Computed mean nearest-neighbour distance, minimum optical phonon frequency and maximum zone-centre phonon frequency without LO shift for a set of crystals of space group Pmm2 that contain arsenic

This step of the workflow collects the mean nearest-neighbour distance, minimum optical phonon frequency and maximum zone-centre phonon frequency without LO shift of 14 crystals of space group Pmm2 that contain arsenic, each calculated with PBE using GPAW.

```
crystal     mean nearest-neighbour distance (Å)  min. optical phonon at Γ (cm⁻¹)  max. phonon at Γ, no LO shift (cm⁻¹)
AlBSbAs                                  2.3090                             77.6                                 542.1
GaBSbAs                                  2.3098                             68.4                                 543.2
Al4As3P                                  2.4382                             87.0                                 404.3
AlTlAsP                                  2.4939                             60.2                                 383.9
Al4SbAs3                                 2.5108                             68.1                                 363.4
GaTlAsP                                  2.5122                             50.3                                 302.6
AlGaIn2As4                               2.5449                             52.2                                 330.2
AlInSbAs                                 2.6127                             57.8                                 316.9
GaInSbAs                                 2.6247                             49.5                                 216.2
In4As3P                                  2.6280                             49.6                                 290.5
InTlAsP                                  2.6304                             43.1                                 278.9
AlInBiAs                                 2.6452                             42.5                                 301.1
CaMgAsI                                  2.7577                             39.9                                 325.5
CaCdAsI                                  2.7798                             31.9                                 227.8
```

In this table, a larger mean nearest-neighbour distance mostly goes along with a lower minimum optical phonon frequency. This does not hold for AlInSbAs and GaTlAsP. Although AlInSbAs has the larger mean nearest-neighbour distance of the two (2.6127 Å against 2.5122 Å), its minimum optical phonon frequency is higher, at 57.8 cm⁻¹ against 50.3 cm⁻¹. A steady rise in the mean nearest-neighbour distance is seen in the series AlTlAsP 2.4939 Å, GaTlAsP 2.5122 Å, InTlAsP 2.6304 Å, where one element is replaced by the next one down its group.